**Lattice parameter a and formation energy of crystals of space group I-43m that contain silicon**

Using VASP at the PBE level, we obtain the lattice parameter a and formation energy for 7 crystals of space group I-43m that contain silicon. The table below summarizes them. The column of mean atomic masses follows from the formulas and owes nothing to the calculations.

| crystal | a (Å) | formation energy (eV/atom) | mean atomic mass (u) |
|---|---|---|---|
| Sm3Ni4Si4 | 7.23 | -0.707 | 72.56 |
| Sr3Co4Si4 | 7.34 | -0.426 | 55.54 |
| Ca3Mn4Si4 | 7.36 | -0.342 | 41.12 |
| Na3Co4Si4 | 7.04 | -0.201 | 37.91 |
| Cd2Ni3Si3P6 | 9.79 | -0.072 | 47.93 |
| La6Mn6Si17 | 10.67 | -0.060 | 56.57 |
| Ni3Pd2Si3As6 | 9.97 | 0.001 | 65.91 |

For the lattice parameter a, La6Mn6Si17 marks the upper end of the table at 10.67 Å, and Na3Co4Si4 marks the lower end at 7.04 Å. The table shows a general tendency for the formation energy to rise as the lattice parameter a rises. Compare Sr3Co4Si4 with Na3Co4Si4. The lattice parameter a of Sr3Co4Si4 is larger (7.34 Å against 7.04 Å), while its formation energy is lower (-0.426 eV/atom against -0.201 eV/atom). Sm3Ni4Si4 and Ca3Mn4Si4 have nearly the same lattice parameter a, 7.23 Å and 7.36 Å, yet their formation energy differs clearly: -0.707 eV/atom against -0.342 eV/atom.